I calculated the net spin moment per atom, mean nearest-neighbour distance and density of states near the Fermi level of 8 films with (110) faces with PBE, using GPAW, and collected the results in the following table.

| crystal | crystal structure | film | net moment per atom (μB) | mean nearest-neighbour distance (Å) | DOS within 0.2 eV of the Fermi level (states/eV per atom) |
|---|---|---|---|---|---|
| FeNi(110) | P4/nmm | 7.0 Å | 1.70 | 2.462 | 1.09 |
| MnNiSb(110) | half-Heusler | 8.3 Å | 1.33 | 2.492 | 0.33 |
| Fe2CoAg(110) | Pmmm | 4.3 Å | 1.91 | 2.416 | 1.07 |
| AlFe(110) | CsCl type | 16.3 Å | 0.53 | 2.479 | 1.04 |
| MnFe2Co(110) | P4mm | 4.0 Å | 2.75 | 2.400 | 1.04 |
| NbMn2Al(110) | Heusler | 4.2 Å | 0.86 | 2.466 | 0.82 |
| MnPtSb(110) | – | 11 Å, Mn at the surface | 1.35 | 2.642 | 0.40 |
| Co2Cu(110) | I4/mmm | 3.6 Å | 1.23 | 2.376 | 1.34 |

Co2Cu(110) came out with the highest density of states near the Fermi level, 1.34 states/eV per atom, and MnNiSb(110) with the lowest density of states near the Fermi level, 0.33 states/eV per atom. I found that a larger mean nearest-neighbour distance usually went together with a lower density of states near the Fermi level. The trend was broken by FeNi(110) and MnFe2Co(110): although the mean nearest-neighbour distance of FeNi(110) (2.462 Å) was larger than that of MnFe2Co(110) (2.400 Å), its density of states near the Fermi level (1.09 states/eV per atom) was higher than that of MnFe2Co(110) (1.04 states/eV per atom). For the 4 crystals that contain manganese, the mean density of states near the Fermi level came to 0.65 states/eV per atom, compared with 1.14 states/eV per atom for all the others.